Films with (0001) faces that contain tin: work function and density of states near the Fermi level

Calculations with PBE in VASP 6.6.1 gave the work function and density of states near the Fermi level of 9 films with (0001) faces that contain tin, which are listed in the table. The crystal structures had been relaxed with PBEsol before these calculations.

```
crystal	crystal structure	film	work function (eV)	DOS within 0.2 eV of the Fermi level (states/eV per atom)
RbSn3(0001)	–	8 Å, Rb at the surface	2.15	0.41
RbBa2Sn9(0001)	–	8 Å, Ba at the surface	3.25	0.95
RbLi2Sn9(0001)	–	8 Å, Li at the surface	3.27	0.36
SnPb3(0001)	P6_3/mmc	8.5 Å	3.87	0.91
Ti9InSn2(0001)	–	7 Å, Sn at the surface	4.21	1.27
Ti3Sn(0001)	P6_3/mmc	7.0 Å	4.21	2.01
Mn3Sn(0001)	P6_3/mmc	8.5 Å	4.40	1.05
Mo3Sn(0001)	P6_3/mmc	7.0 Å	4.48	0.63
Fe3Sn(0001)	P6_3/mmc	6.4 Å	4.57	0.62
```

The table showed no evident trend linking the work function to the density of states near the Fermi level. Averaged over the 3 crystals that contain rubidium, the density of states near the Fermi level was 0.57 states/eV per atom. For the remaining crystals the mean was 1.08 states/eV per atom.